### Comparison of films that contain tantalum by surface energy, work function and density of states near the Fermi level

For 8 films that contain tantalum, the table gives the surface energy, work function and density of states near the Fermi level. These are calculated values, obtained with PBEsol in VASP 6.6.1.

| crystal | crystal structure | film | surface energy (J/m²) | work function (eV) | DOS within 0.2 eV of the Fermi level (states/eV per atom) |
|---|---|---|---|---|---|
| TaGe2(0001) | P6_222 | 6.7 Å | 2.1 | 4.392 | 0.94 |
| TaGa3(100) | I4/mmm | 3.8 Å | 1.8 | 4.023 | 0.92 |
| TaWMo(110) | I4mm | 9.0 Å | 3.2 | 4.681 | 0.76 |
| TaVP2(100) | Imm2 | 9.6 Å | 3.0 | 4.765 | 0.67 |
| ZrTa2C3(100) | P2_1/m | 5.5 Å | 3.5 | 3.598 | 0.49 |
| ScTaB2(100) | Pmn2_1 | 6.3 Å | 2.9 | 3.671 | 0.42 |
| HfTa2V2C5(010) | Immm | 4.4 Å | 1.8 | 3.439 | 0.37 |
| TaWN2(100) | Pmn2_1 | 4.6 Å | 1.7 | 3.619 | 0.33 |

Looking down the table, you will see that a larger work function mostly comes with a higher density of states near the Fermi level, although not in every case. There are exceptions, TaGe2(0001) among them. Its density of states near the Fermi level (0.94 states/eV per atom) is higher than that of TaVP2(100) (0.67 states/eV per atom), while its work function (4.392 eV) is smaller than that of TaVP2(100) (4.765 eV). Of all entries, TaVP2(100) has the largest work function (4.765 eV) and HfTa2V2C5(010) has the smallest work function (3.439 eV).